Listed are 14 films that contain nitrogen with their density of states near the Fermi level and work function, each calculated with r2SCAN in the unnamed plane-wave code. The geometries come from an earlier relaxation with PBEsol.

| crystal | crystal structure | film | DOS within 0.2 eV of the Fermi level (states/eV per atom) | work function (eV) |
|---|---|---|---|---|
| GaIn2AsN2(010) | Imm2 | 7.5 Å | 0.17 | 4.16 |
| Ta2N(10-10) | P-31m | 9.1 Å | 0.62 | 4.09 |
| TaNb3N4(100) | Imm2 | 7.4 Å | 0.37 | 3.99 |
| Ti2CN(001) | Pmmn | 6.0 Å | 0.59 | 3.97 |
| Nb2N(10-10) | P-31m | 18.2 Å | 0.53 | 3.87 |
| ZrNbN2(11-20) | P-6m2 | 6.1 Å | 0.47 | 3.85 |
| Nb2Cr2CN(010) | P2_1/m | 6.1 Å | 0.65 | 3.74 |
| Th2CoN3(100) | Immm | 5.3 Å | 0.58 | 3.69 |
| Hf2V2CN3(010) | C2/m | 4.6 Å | 0.68 | 3.57 |
| Zr3C2N(10-10) | P-31m | 4.9 Å | 0.50 | 3.21 |
| ZrTi2NbN4(11-20) | R3m | 6.1 Å | 0.50 | 3.05 |
| Zr2HfN3(010) | C2/m | 9.6 Å | 0.34 | 2.95 |
| Hf4TiN5(110) | I4/mmm | 6.7 Å | 0.35 | 2.14 |
| Cs2NF(100) | Imm2 | 5.6 Å | 1.17 | 1.34 |

No evident pattern links the density of states near the Fermi level to the work function among these crystals. No crystal in the table exceeds the density of states near the Fermi level of Cs2NF(100) (1.17 states/eV per atom), and none falls below that of GaIn2AsN2(010) (0.17 states/eV per atom).